The table reports maximum shift of a host atom and defect formation energy for 18 hydrogen interstitials. These values were not measured but calculated, with PBEsol in VASP 6.6.1.

| crystal | crystal structure | defect | max. shift of a host atom (Å) | defect formation energy (eV) |
|---|---|---|---|---|
| SiC | P3m1 | H interstitial, cell of 41 atoms | 0.137 | 2.8 |
| MgGeO3 | R-3 | H interstitial, cell of 41 atoms | 0.429 | 2.5 |
| ZrHf3O8 | P1 | H interstitial, cell of 37 atoms | 0.257 | 2.1 |
| Hf3N4 | I-43d | H interstitial, cell of 29 atoms | 0.145 | 2.1 |
| Ta4NbC5 | C2/m | H interstitial, cell of 31 atoms | 0.146 | 1.8 |
| MoN | P6_3/mmc | H interstitial, cell of 33 atoms | 0.079 | 1.7 |
| Al3Ga2InN6 | P3m1 | H interstitial, cell of 37 atoms | 0.548 | 1.7 |
| MgZnO2 | P3m1 | H interstitial, −1.5% biaxial strain in the (0001) plane, cell of 37 atoms | 0.358 | 1.6 |
| CdSe | wurtzite | H interstitial, cell of 37 atoms | 0.539 | 1.6 |
| GaP | R-3m | H interstitial, cell of 29 atoms | 0.629 | 1.6 |
| CdAs2 | I4_122 | H interstitial, cell of 25 atoms | 0.565 | 0.9 |
| Al2Ru | I4/mmm | H interstitial, cell of 28 atoms | 0.205 | 0.8 |
| TaSi2 | P6_422 | H interstitial, cell of 28 atoms | 0.146 | 0.8 |
| Pd2Si | P-62m | H interstitial, cell of 28 atoms | 0.201 | 0.6 |
| MgZn2CdO4 | Pm | H interstitial, cell of 33 atoms | 1.059 | 0.3 |
| GeSn3O8 | Pmmm | H interstitial, cell of 25 atoms | 0.293 | 0.3 |
| PdO | P4_2/mmc | H interstitial, cell of 33 atoms | 0.110 | 0.2 |
| Hf | fcc | H interstitial, cell of 28 atoms | 0.028 | -0.7 |

Values of the maximum shift of a host atom range from 0.028 Å for the H interstitial in Hf to 1.059 Å for the H interstitial in MgZn2CdO4. For the crystals considered here, maximum shift of a host atom and defect formation energy vary largely independently of each other. All defects considered are neutral. Their energies are given for atoms exchanged with the pure elements.